## Results for crystals of space group I4mm: formation energy, volume per atom and density of states near the Fermi level

For 19 crystals of space group I4mm I calculated the formation energy, volume per atom and density of states near the Fermi level with r2SCAN, using VASP. The results are in the table.

```
crystal,formation energy (eV/atom),volume per atom (Å³),DOS within 0.2 eV of the Fermi level (states/eV per atom)
VWO5,-2.25,16.6,0.32
WMoO5,-1.99,17.7,0.38
HfTi3NbN5,-1.81,10.3,0.36
ZrTi3NbN5,-1.78,10.4,0.37
IrWO5,-1.27,17.1,0.33
CdCu2GeO4,-0.84,12.2,0.37
SrPt2BiP,-0.66,22.2,0.48
Ce2GaSb4As,-0.59,24.7,0.90
TaVS5,-0.51,31.5,0.55
TiNbAl2Ru,-0.46,15.5,0.63
TaNbWC3,-0.40,10.9,0.36
AlNiCu,-0.36,11.8,0.43
Ni6SbS2,-0.25,13.1,0.75
TaSbS5,-0.23,34.2,0.44
InCu2Au2Sn,-0.11,17.9,0.29
Al3Cu2Ag2,-0.09,14.5,0.19
InCu2Au2Bi,-0.05,19.0,0.32
TiCu2AgW,0.25,14.5,0.83
WSiC,0.53,12.6,0.59
```

The volume per atom ranged from 10.3 Å³ for HfTi3NbN5 up to 34.2 Å³ for TaSbS5. I could not see any clear link between the density of states near the Fermi level and the volume per atom in these results. The 3 crystals that contain sulfur had a mean volume per atom of 26.3 Å³, against 15.5 Å³ for the rest.